I run WC calculations in Quantum ESPRESSO for 7 crystals of space group P-3m1 that contain nitrogen, and the table shows the resulting band gaps. These values use structures that I first relax with PBEsol. I include the mean atomic mass for comparison, but it comes straight from the formula, not from the calculations.

| crystal | band gap (eV) | mean atomic mass (u) |
|---|---|---|
| YIn2N3 | 0.90 | 60.09 |
| ZrWN2 | 0.00 | 75.77 |
| ZrMoN2 | 0.00 | 53.80 |
| Sc5InN6 | 0.28 | 35.30 |
| Zr4Al2CN | 0.00 | 55.61 |
| Sc5GaN6 | 0.19 | 31.55 |
| YGaIn4N6 | 0.56 | 58.50 |

The crystals that contain indium (3 of them) have a mean band gap of 0.58 eV, the others one of 0.05 eV. The mean atomic mass tells you little about the band gap here. The two show no clear link in this table.

The band gaps here come from WC, which usually underestimates them compared with measurement.